## Crystals of space group F222 that contain germanium and their lattice parameter b, volume per atom, minimum optical phonon frequency and maximum zone-centre phonon frequency without LO shift

The lattice parameter b, volume per atom, minimum optical phonon frequency and maximum zone-centre phonon frequency without LO shift of 7 crystals of space group F222 that contain germanium follow. They were calculated with MACE 0.3.16, using MACE-MPA-0.

```
crystal     b (Å)  volume per atom (Å³)  min. optical phonon at Γ (cm⁻¹)  max. phonon at Γ, no LO shift (cm⁻¹)
TiNbSi2Ge2  8.464                15.301                           126.96                                347.02
Si3GePb2    7.051                22.363                           -65.58                                337.58
ScVGe4      8.568                16.234                            73.15                                297.60
Si3GeSn2    7.212                20.280                            35.42                                294.40
NbNiSi2Ge2  8.248                14.578                           -33.48                                287.51
ScTaGe4     8.683                16.866                            77.25                                282.61
TiNbGe4     8.649                16.248                           102.21                                278.06
```

In most cases a higher minimum optical phonon frequency goes with a larger lattice parameter b. This is a tendency, not a law. Not every pair fits. For TiNbSi2Ge2 the minimum optical phonon frequency is 126.96 cm⁻¹ and the lattice parameter b is 8.464 Å. For ScTaGe4 they are 77.25 cm⁻¹ and 8.683 Å. The lattice parameter b of TiNbSi2Ge2 is smaller, although its minimum optical phonon frequency is higher.

In this table a negative frequency stands for an imaginary one. An imaginary frequency means the structure is not stable in this form.